Using GPAW 26.7.0 with PBEsol, we computed the maximum atomic spin moment and formation energy for a set of 8 crystals that contain manganese, listed in the table that follows. The mean atomic mass listed for each crystal is fixed by its formula and is not an outcome of the calculations.

```
crystal      structure  max. spin moment of an atom (μB)  mean atomic mass (u)  formation energy (eV/atom)
BaYMn2O5        P4/mmm                               3.4                  46.2                       −2.42
NbMnB             Fmmm                               0.8                  52.9                       −0.27
MnPbO3             R3c                               2.8                  62.0                       −1.41
HfMn6Ga6        P6/mmm                               1.3                  71.3                       −0.20
MnCoMo2Ge2        P3m1                               2.6                  75.2                       −0.06
Mn2GaPt           Pmmm                               3.0                  93.7                       −0.21
MnFe2Ni5Pt4       Pmm2                               3.3                 103.4                       −0.17
MnCoPt6           R-3m                               3.5                 160.5                        0.06
```

The highest formation energy belongs to MnCoPt6 and the lowest formation energy to BaYMn2O5, with 0.06 eV/atom and −2.42 eV/atom respectively. The formation energy and the mean atomic mass follow each other fairly well. A higher formation energy usually means a higher mean atomic mass.

Compare NbMnB with MnPbO3: the formation energy is higher for NbMnB (−0.27 eV/atom against −1.41 eV/atom), while the mean atomic mass is lower (52.9 u against 62.0 u). For the 3 entries that contain platinum, the mean formation energy comes to −0.11 eV/atom, while the remaining crystals average −0.87 eV/atom.